For 8 films with (001) faces we calculated the minimum direct gap and electron affinity with LDA, using VASP 6.6.1. The results are collected in the table below. The structures were not relaxed in this step but had already been optimised with PBEsol.

```json
[
  {"crystal": "Ir2SbAsS2(001)", "crystal structure": "P2_1", "film": "11.8 Å", "minimum direct gap (eV)": 0.472, "electron affinity (eV)": 4.8},
  {"crystal": "LiGaO2(001)", "crystal structure": "I4_1/amd", "film": "8.5 Å", "minimum direct gap (eV)": 2.047, "electron affinity (eV)": 4.5},
  {"crystal": "TaInO4(001)", "crystal structure": "P2/c", "film": "10.3 Å", "minimum direct gap (eV)": 2.680, "electron affinity (eV)": 4.4},
  {"crystal": "SnF2(001)", "crystal structure": "P4_12_12", "film": "10.2 Å", "minimum direct gap (eV)": 2.806, "electron affinity (eV)": 2.9},
  {"crystal": "HfO2(001)", "crystal structure": "rutile", "film": "11.2 Å", "minimum direct gap (eV)": 3.447, "electron affinity (eV)": 2.4},
  {"crystal": "LiAlO2(001)", "crystal structure": "P4_12_12", "film": "4.7 Å", "minimum direct gap (eV)": 3.490, "electron affinity (eV)": 2.9},
  {"crystal": "SnPbF4(001)", "crystal structure": "–", "film": "8 Å, Sn at the surface", "minimum direct gap (eV)": 3.953, "electron affinity (eV)": 2.9},
  {"crystal": "NaAsF6(001)", "crystal structure": "Fm-3m", "film": "8.1 Å", "minimum direct gap (eV)": 5.121, "electron affinity (eV)": 5.0}
]
```

We find no evident correlation between the electron affinity and the minimum direct gap across these crystals. NaAsF6(001) shows the largest electron affinity (5.0 eV) and HfO2(001) the smallest (2.4 eV).